**Computed mean nearest-neighbour distance and minimum direct gap for a set of crystals of three elements**

This step of the workflow collects the mean nearest-neighbour distance and minimum direct gap of 7 crystals of three elements, each calculated with vdW-DF-cx using Quantum ESPRESSO 7.5.

| crystal | mean nearest-neighbour distance (Å) | minimum direct gap (eV) |
|---|---|---|
| ZnSO4 (F-43m) | 1.549 | 4.3 |
| LaAlO3 (R-3c) | 2.025 | 3.9 |
| PbTiO3 (P4mm) | 2.014 | 2.1 |
| GaAlAs2 (P-4m2) | 2.461 | 0.9 |
| ZnSiN2 (R3m) | 1.781 | 0.7 |
| In2SeS (R3m) | 2.591 | 0.6 |
| HgPbTe2 (P3m1) | 2.900 | 0.5 |

As a general tendency, the mean nearest-neighbour distance and the minimum direct gap move in opposite directions: crystals whose mean nearest-neighbour distance is larger usually have a smaller minimum direct gap. One exception is LaAlO3 compared with ZnSiN2: its mean nearest-neighbour distance is larger, 2.025 Å against 1.781 Å, but its minimum direct gap of 3.9 eV is larger than the 0.7 eV of ZnSiN2.